**A table of point defects in crystals that contain nitrogen with their maximum gap near the Fermi level and defect formation energy**

Each row is one of 13 point defects in crystals that contain nitrogen. The maximum gap near the Fermi level and defect formation energy come from calculations with r2SCAN. The program was VASP.

| crystal | crystal structure | defect | max. gap near the Fermi level (eV) | defect formation energy (eV) |
|---|---|---|---|---|
| Si3Ge3N8 | P-6 | N-on-Ge antisite, cell of 28 atoms | 0.8 | 7.77 |
| BN | – | B vacancy, sheet, cell of 31 atoms | 2.9 | 7.66 |
| Al2GaInN4 | P-42m | In vacancy, cell of 31 atoms | 1.0 | 5.67 |
| Sc4In3N7 | C2/m | In-on-Sc antisite (site 1 of 2), cell of 28 atoms | 2.0 | 4.52 |
| YGa2N3 | P3m1 | Y vacancy, cell of 23 atoms | 1.1 | 4.51 |
| Li2PNO2 | Cmc2_1 | N vacancy, cell of 47 atoms | 1.8 | 4.44 |
| GaN | zinc blende | N vacancy, cell of 31 atoms | 2.8 | 4.42 |
| AlN | wurtzite | H interstitial, cell of 49 atoms | 2.4 | 2.97 |
| Sc2GaInN4 | P3m1 | Sc interstitial, cell of 33 atoms | 1.0 | 2.80 |
| B2PN | P3m1 | P vacancy, cell of 35 atoms | 1.1 | 2.78 |
| SiGe2Sn3N8 | Pm | Sn-on-Ge antisite (site 1 of 2), cell of 28 atoms | 1.6 | 0.65 |
| Ga3InN4 | P6_3mc | Ga-on-In antisite, cell of 48 atoms | 1.6 | −1.17 |
| InAlN2 | I-42d | Al-on-In antisite, cell of 32 atoms | 2.0 | −2.53 |

Of all the crystals here, the B vacancy in BN has the largest maximum gap near the Fermi level: 2.9 eV. At the other end sits the N-on-Ge antisite in Si3Ge3N8, with 0.8 eV. There is no clear link between defect formation energy and maximum gap near the Fermi level in this table. With 4.44 eV and 4.42 eV, the N vacancy in Li2PNO2 and the N vacancy in GaN are nearly level in defect formation energy. In maximum gap near the Fermi level they differ clearly: 1.8 eV against 2.8 eV.